Table of work function and density of states near the Fermi level for films that contain nickel

Calculations with PBE in SIESTA 5.4.2 give the work function and density of states near the Fermi level of the 9 films that contain nickel shown in the table. Structures had previously been relaxed with PBEsol.

| crystal | crystal structure | film | work function (eV) | DOS within 0.2 eV of the Fermi level (states/eV per atom) |
|---|---|---|---|---|
| CoNiIrSi6(100) | I4mm | 7.7 Å | 4.74 | 0.309 |
| NiS(001) | rock salt | 4.7 Å | 4.98 | 0.980 |
| Ni2Pt(10-11) | P-3m1 | 6.4 Å | 4.71 | 1.587 |
| CoNiSiGe(010) | Pmc2_1 | 17.3 Å | 4.00 | 0.373 |
| MnNi3(111) | Cu3Au type | 4.0 Å | 4.61 | 1.137 |
| NiSe(11-20) | R3m | 14.8 Å | 4.79 | 0.525 |
| CaNi2Ge2(100) | I4/mmm | 6.1 Å | 3.52 | 0.521 |
| AlGaNiRu(110) | P4mm | 6.3 Å | 4.58 | 0.531 |
| Zr2Ni(101) | I4/mcm | 10.0 Å | 2.91 | 1.139 |

The largest work function, 4.98 eV, belongs to NiS(001), the smallest, 2.91 eV, to Zr2Ni(101). Across the table, density of states near the Fermi level does not follow work function in any evident way. The work function of CoNiIrSi6(100) (4.74 eV) is close to that of Ni2Pt(10-11) (4.71 eV), while the density of states near the Fermi level is 0.309 states/eV per atom and 1.587 states/eV per atom respectively.